Listed below are effective hole mass, effective electron mass and minimum direct gap of 7 crystals of two elements. Every value was calculated with r2SCAN using VASP 6.6.1. All structures come from an earlier relaxation with r2SCAN+D3(BJ), a different method.

| crystal | structure | hole mass (mₑ) | electron mass (mₑ) | minimum direct gap (eV) |
|---|---|---|---|---|
| ZrS2 | CdI2 type | 0.793 | 0.7 | 1.806 |
| HgCl | I4/mmm | 1.230 | 0.6 | 3.337 |
| MoSe2 | P6_3/mmc | 0.895 | 0.6 | 1.499 |
| MgCl2 | CdI2 type | 1.316 | 0.4 | 6.408 |
| HgBr | I4/mmm | 0.721 | 0.4 | 2.870 |
| GaSe | C2/m | 0.321 | 0.3 | 1.832 |
| GaSe | P6_3mc | 0.309 | 0.1 | 1.424 |

On the whole, the crystals with a larger minimum direct gap are also those with a larger effective hole mass, with some exceptions. HgBr runs against this: its minimum direct gap is larger than that of MoSe2 (2.870 eV against 1.499 eV), yet its effective hole mass, 0.721 mₑ, is smaller than the 0.895 mₑ of MoSe2.